Change in volume per atom and distance to the site's neighbours of point defects in crystals that contain nitrogen

This table covers 14 point defects in crystals that contain nitrogen. For each crystal it gives change in volume per atom and distance to the site's neighbours. The values come from PET-OMat-S calculations run in UPET.

| crystal | crystal structure | defect | change in volume (%) | mean distance to neighbours (Å) |
|---|---|---|---|---|
| AlIn2N3 | P3m1 | Pb-doped, cell of 36 atoms | 3.1 | 2.41 |
| Sc3In2N5 | C2/m | Zr-doped, cell of 30 atoms | −0.3 | 2.26 |
| TaMoN2 | P-6 | 11.1% Nb | 0.1 | 2.18 |
| Ga5InN6 | P3m1 | 6.67% Si | −0.7 | 1.81 |
| Sc2AlInN4 | I-4m2 | Cd-doped, cell of 32 atoms | 1.2 | 2.40 |
| CdCN2 | R-3m | 6.25% Ga | −1.7 | 2.13 |
| LaNiBN | P4/nmm | Zn-doped, cell of 32 atoms | 1.2 | 2.29 |
| NbVN2 | P-6m2 | 11.1% Ta | −0.1 | 2.20 |
| ScAlIn2N4 | P-42m | 12.5% Cd | 0.5 | 2.28 |
| ZrHfN2 | P-1 | Sc-doped, cell of 32 atoms | −0.4 | 2.27 |
| ScAlInN3 | P3m1 | Pb-doped, −1.5% biaxial strain in the (0001) plane, cell of 24 atoms | 1.5 | 2.37 |
| Ti2CN | R-3m | P-doped, cell of 28 atoms | 4.1 | 2.32 |
| ScInN2 | C2/m | O-doped, cell of 32 atoms | 0.3 | 2.36 |
| Si2GeN4 | Cc | Cr-doped, cell of 28 atoms | 0.1 | 1.84 |

The change in volume per atom and the distance to the site's neighbours mostly rise together. Where the change in volume per atom is larger, the distance to the site's neighbours is usually larger too. Cr-doped Si2GeN4 and Sc-doped ZrHfN2 are an example of an exception. Although the change in volume per atom of Cr-doped Si2GeN4 is larger, at 0.1 % against −0.4 %, its distance to the site's neighbours is smaller, at 1.84 Å against 2.27 Å. The comparison of P-doped Ti2CN with Cd-doped Sc2AlInN4 gives another exception. P-doped Ti2CN reaches the larger change in volume per atom of the two, with 4.1 % for P-doped Ti2CN and 1.2 % for Cd-doped Sc2AlInN4. For distance to the site's neighbours, the value of P-doped Ti2CN is smaller, with 2.32 Å for P-doped Ti2CN and 2.40 Å for Cd-doped Sc2AlInN4. Of all crystals in the table, P-doped Ti2CN has the largest change in volume per atom, with 4.1 %. CdCN2 with 6.25% Ga has the smallest, with −1.7 %.